## Calculated ionisation energy and minimum direct gap of films with (010) faces

Below are calculated values of ionisation energy and minimum direct gap for 18 films with (010) faces. The calculations used HSE06 in VASP. The crystal structures had been relaxed with PBE before these calculations.

| crystal | crystal structure | film | ionisation energy (eV) | minimum direct gap (eV) |
|---|---|---|---|---|
| GaIn2Sb3(010) | Imm2 | 20.7 Å | 4.8 | 0.7 |
| SnPbTeS(010) | Cm | 6.6 Å | 4.7 | 1.1 |
| Ge2SnTe3(010) | Cm | 4.3 Å | 5.0 | 1.1 |
| Ge5Te3SeS(010) | Cm | 8.2 Å | 5.2 | 1.4 |
| Al3SbAsP(010) | Imm2 | 8.2 Å | 5.4 | 1.8 |
| Ge2TeS(010) | Cm | 4.0 Å | 5.5 | 1.9 |
| SiGe3Sn2(010) | Cm | 8.5 Å, H-capped | 5.0 | 1.9 |
| Al4SbAsP2(010) | Cm | 8.1 Å | 5.8 | 2.0 |
| Cd5Te3Se2(010) | Cm | 6.9 Å | 6.0 | 2.2 |
| TaVO5(010) | P2_1/m | 9.4 Å | 7.5 | 2.7 |
| Ge2N2O(010) | Cmc2_1 | 5.8 Å | 7.2 | 2.8 |
| Na2S(010) | Pnma | 8.6 Å | 4.6 | 2.8 |
| Mg2TeS(010) | Cm | 8.7 Å | 6.2 | 3.2 |
| SiO2(010) | – | 9 Å, O at the surface | 7.7 | 3.2 |
| TiO2(010) | Pbca | 13.9 Å | 8.8 | 3.8 |
| Si2N2O(010) | Cmc2_1 | 11.1 Å | 7.5 | 4.6 |
| SiGeO4(010) | P2_12_12 | 4.7 Å | 9.1 | 5.5 |
| PbF2(010) | Pnma | 7.8 Å | 7.7 | 5.7 |

Sorting by ionisation energy roughly sorts by minimum direct gap in the same direction. The match is not exact. Al3SbAsP(010) has a higher ionisation energy than Na2S(010), at 5.4 eV against 4.6 eV. Yet its minimum direct gap is smaller, at 1.8 eV against 2.8 eV. The mean minimum direct gap is 3.8 eV for the 6 crystals that contain oxygen. It is 2.1 eV for the remaining ones. The largest minimum direct gap here is 5.7 eV, for PbF2(010). The smallest is 0.7 eV, for GaIn2Sb3(010).